Calculated electron affinity and band gap of films that contain bromine

The table below lists the electron affinity and band gap of 15 films that contain bromine, calculated with PBE in VASP.

```
crystal	crystal structure	film	electron affinity (eV)	band gap (eV)
Cs2BrCl(10-10)	R-3m	7.4 Å	1.4	3.619
NaAgBrCl(11-20)	R3m	6.2 Å	3.0	2.542
Cs2SnI4Br2(110)	Imm2	6.9 Å	4.9	0.915
Mg3Br4F2(100)	I4/mmm	3.9 Å	4.3	2.425
CsPbBr3(010)	Pnma	4.7 Å	2.6	3.746
Cd2AsBr(11-20)	P3m1	6.7 Å	4.2	1.111
Cd3Br4F2(100)	I4/mmm	4.1 Å	5.0	1.539
CsAuBr3(100)	I4/mmm	4.0 Å	5.1	0.412
CrCuAsBr(11-20)	R3m	7.4 Å	4.4	0.336
Mg2PBr(11-20)	R3m	8.5 Å	4.0	1.188
Cs2PtBr4Cl2(110)	–	8 Å, Cl at the surface	4.6	1.756
RbBr(110)	rock salt	9.9 Å	1.8	3.720
Mg4PBr5(10-10)	P-62m	20.4 Å	3.5	2.041
Cs3HBr2(11-20)	P-6m2	7.3 Å	1.3	2.217
RbKIBr(110)	P4/mmm	7.1 Å	1.7	4.050
```

The band gap ranges from 0.336 eV for CrCuAsBr(11-20) to 4.050 eV for RbKIBr(110). The electron affinity and the band gap tend to move in opposite directions: crystals with a larger electron affinity mostly show a smaller band gap. The tendency does not hold for CsPbBr3(010) and Cs3HBr2(11-20). The electron affinity is 2.6 eV for CsPbBr3(010) and 1.3 eV for Cs3HBr2(11-20), but the band gap of CsPbBr3(010), 3.746 eV, is larger than the 2.217 eV of Cs3HBr2(11-20).